## Crystals of space group I-4 that contain sulfur: band gap and lattice parameter a

Listed below are the band gap and lattice parameter a of 7 crystals of space group I-4 that contain sulfur, as calculated in the unnamed plane-wave code with HSE06. It should be kept in mind that the mean atomic mass follows from the formula and is therefore not an outcome of the calculations. Whether each of these crystals can actually be prepared is not determined by calculations of this type, and several exist only on paper.

| crystal | mean atomic mass (u) | band gap (eV) | a (Å) |
|---|---|---|---|
| Na2GaInS4 | 44.8 | 3.40 | 6.3415 |
| GaAg2BS4 | 53.1 | 2.79 | 5.6171 |
| Al2CuAuS4 | 55.3 | 2.52 | 5.4733 |
| Al2AgAuS4 | 60.9 | 2.46 | 5.6772 |
| CdCuAgSiS4 | 55.0 | 2.15 | 5.5491 |
| Ga4SiGeS2 | 55.5 | 1.83 | 5.5765 |
| In2CuAgS4 | 66.2 | 1.32 | 5.7076 |

The lattice parameter a does not appear to follow the band gap in any consistent way across this set of crystals. A mean lattice parameter a of 5.8450 Å is found for the 3 crystals that contain gallium, compared with 5.6018 Å for the rest of the table. The lattice parameter a ranges from 5.4733 Å for Al2CuAuS4 to 6.3415 Å for Na2GaInS4.